Using LDA as implemented in SIESTA, we computed the net spin moments per atom of 8 crystals with the spinel structure that contain oxygen, and the table shows them side by side. These calculations start from structures that had already been relaxed with r2SCAN. No calculation is behind the mean atomic mass. The formula of each crystal determines it.

```
crystal  net moment per atom (μB)  mean atomic mass (u)
MnRh2O4                       0.0                  46.4
NiRh2O4                       0.0                  46.9
Al2CuO4                       0.1                  25.9
V2MnO4                        0.2                  31.5
Ti2MnO4                       0.6                  30.7
MnFe2O4                       0.7                  32.9
MnAl2O4                       0.7                  24.7
LiMn2O4                       0.7                  25.8
```

As a rule, though not without exceptions, the mean atomic mass is lower where the net spin moment per atom is larger. The rule does not hold for every pair. MnFe2O4 has a larger net spin moment per atom than Al2CuO4 (0.7 μB against 0.1 μB), yet a higher mean atomic mass (32.9 u against 25.9 u).